Table of calculated mean nearest-neighbour distance and minimum direct gap for crystals that contain sulfur

For 14 crystals that contain sulfur, the mean nearest-neighbour distance and minimum direct gap given in the table were obtained from revPBE calculations performed with SIESTA. The column of mean atomic masses is derived from the formulas and is not a result of the calculations.

```
crystal           mean nearest-neighbour distance (Å)  mean atomic mass (u)  minimum direct gap (eV)
ZnS (P3m1)                                      2.397                  48.7                     2.16
Hf2SN2 (Immm)                                   2.246                  83.4                     2.08
NaBiS2 (R-3m)                                   2.917                  74.0                     1.68
MgCdSeS (Pmm2)                                  2.571                  61.9                     1.66
Zr2SN2 (Immm)                                   2.265                  48.5                     1.63
KScTeS (Pmm2)                                   2.737                  60.9                     1.50
Zn2SeS (Pmn2_1)                                 2.431                  60.4                     1.49
RuS2 (Pnnm)                                     2.317                  55.1                     1.35
AgBiS2 (R-3m)                                   2.855                  95.2                     1.29
CdPbS2 (R-3m)                                   2.859                  95.9                     1.22
BaAg2SnS4 (I222)                                2.589                  75.0                     1.11
PbS (P6_3mc)                                    2.915                 119.6                     1.06
TlBiS2 (R-3m)                                   2.996                 119.4                     0.67
Pb3TeSeS (Imm2)                                 3.092                 143.4                     0.61
```

Among the crystals in the table, ZnS has the largest minimum direct gap (2.16 eV), whereas Pb3TeSeS has the smallest (0.61 eV). In general, a higher mean atomic mass goes along with a smaller minimum direct gap in this set. This trend does not hold for every pair, however. Of Hf2SN2 and RuS2, Hf2SN2 has the higher mean atomic mass (83.4 u against 55.1 u), yet its minimum direct gap (2.08 eV) is larger than that of RuS2 (1.35 eV). A mean minimum direct gap of 0.96 eV is found for the 3 crystals that contain lead, against 1.51 eV for the remaining crystals.